The table below lists the density, c-axis thermal expansion coefficient at 300 K and estimated Vickers hardness of 11 crystals of space group P3m1 that contain phosphorus. All values were calculated with PBEsol in VASP 6.6.1.

| crystal | density (g/cm³) | c-axis thermal expansion coefficient at 300 K (×10⁻⁶/K) | estimated Vickers hardness (GPa) |
|---|---|---|---|
| In3AsP2 | 5.06 | 4.7 | 4.59 |
| AlGa2SbP2 | 4.23 | 4.6 | 5.83 |
| In2SbP | 5.32 | 4.5 | 3.48 |
| Ga2InP3 | 4.41 | 4.3 | 6.58 |
| Al2GaSb2P | 4.25 | 3.8 | 5.02 |
| Ga2PN | 4.93 | 3.5 | 8.58 |
| GaAlP2 | 3.25 | 3.4 | 7.22 |
| Al2GaP3 | 2.95 | 3.4 | 7.25 |
| In3P2N | 5.31 | 2.4 | 4.68 |
| Al2SbP | 3.49 | 1.9 | 5.13 |
| AlGaBP3 | 3.21 | 1.9 | 9.08 |

The highest density in the table belongs to In2SbP (5.32 g/cm³). The lowest density belongs to Al2GaP3 (2.95 g/cm³). The estimated Vickers hardness and the density tend to run in opposite directions here. Where the estimated Vickers hardness is higher, the density is mostly lower. Compare Ga2PN with Al2SbP: the estimated Vickers hardness of Ga2PN is higher (8.58 GPa against 5.13 GPa), while its density is higher (4.93 g/cm³ against 3.49 g/cm³). This runs against the tendency.